A worked example: density, minimum direct gap and formation energy in crystals that contain germanium

We calculated the density, minimum direct gap and formation energy of 19 crystals that contain germanium with LDA, running the calculations in CP2K. The table gathers the results. One column needs no calculation at all: the mean atomic mass comes straight from the formula.

```
crystal	structure	density (g/cm³)	minimum direct gap (eV)	mean atomic mass (u)	formation energy (eV/atom)
Ge2SnTe3	P3m1	6.47	0.5	107.80	-0.1186
Ge5Sn	P2_1	6.26	0.4	80.31	0.1429
Ge6Te2Se3S	Pm	5.91	0.2	80.00	-0.1762
Ge3TeSeS	Cm	5.70	0.3	76.09	-0.1970
ZnGeAs2	I-42d	5.49	0.3	71.96	-0.1381
SiGe9	R3m	5.25	0.4	68.18	0.0089
SiGe5	I-4m2	5.06	0.5	65.21	0.0077
SiGe4	I-4m2	4.96	0.3	63.72	0.0103
Si5Ge11	P3m1	4.64	0.3	58.71	0.0301
Zn2SiGeN4	Pc	5.69	3.2	35.94	-0.8629
CdGeH2O4	Pm	6.05	1.7	31.38	-1.5562
TiGeO4	F-43m	2.34	4.6	30.75	-2.5017
Si3Ge3N8	R3	4.85	3.6	29.59	-0.9091
Sc4GeO8	C2/m	4.25	3.6	29.27	-3.3874
SiGeN2O	P2_1	3.87	4.2	28.95	-1.4345
Mg3SiGe2N6	C2/m	5.12	2.9	27.53	-0.8574
Na4GeO3	Cc	3.08	2.1	26.57	-1.5982
Mg3GeO4	Cm	4.14	2.6	26.19	-2.3185
GeCO4	F-43m	2.84	4.0	24.77	-1.2207
```

- Scanning the minimum direct gap column, you will find the largest value for TiGeO4, at 4.6 eV, and the smallest for Ge6Te2Se3S, at 0.2 eV.
- There is a tendency here, though not a strict law. A larger minimum direct gap generally goes with a lower formation energy.
- The trend breaks for Ge5Sn and Ge6Te2Se3S: Ge5Sn has a larger minimum direct gap (0.4 eV, against 0.2 eV for Ge6Te2Se3S), but the formation energy of Ge5Sn is higher, at 0.1429 eV/atom against -0.1762 eV/atom.
- A mean minimum direct gap of 3.3 eV for the 7 crystals that contain oxygen stands against 1.1 eV for all the others.

Keep in mind that LDA tends to give volumes a little smaller than measured, which makes the densities slightly too high. We cannot tell from these calculations whether all of the crystals can be made. Some of them exist only on paper.